Calculations with LDA in SIESTA provided the transverse speed of sound, effective hole mass and minimum direct gap of the 8 crystals that contain aluminium collected in the following table.

| crystal | structure | transverse speed of sound (km/s) | hole mass (mₑ) | minimum direct gap (eV) |
|---|---|---|---|---|
| Al2GaSb2As | P3m1 | 2.7 | 0.1 | 0.5 |
| AlAuTe2 | I-42d | 1.6 | 0.1 | 0.4 |
| AlN | wurtzite | 6.1 | 0.6 | 4.6 |
| AlCd2AgSe4 | I-42m | 1.7 | 0.3 | 0.8 |
| LiAl2AgTe4 | I-4 | 1.8 | 0.4 | 2.0 |
| AlGaS3 | R32 | 3.5 | 0.6 | 1.6 |
| AlP | zinc blende | 4.4 | 0.3 | 3.5 |
| Al2Cu2TeS3 | C2 | 2.8 | 0.4 | 1.4 |

Of all the entries, AlN shows the highest transverse speed of sound (6.1 km/s), while AlAuTe2 shows the lowest transverse speed of sound (1.6 km/s). In general, the minimum direct gap tends to be larger where the transverse speed of sound is higher. One deviation concerns Al2Cu2TeS3 and LiAl2AgTe4. The transverse speed of sound is higher for Al2Cu2TeS3, at 2.8 km/s against 1.8 km/s, but the minimum direct gap of Al2Cu2TeS3, 1.4 eV, is smaller than that of LiAl2AgTe4, 2.0 eV.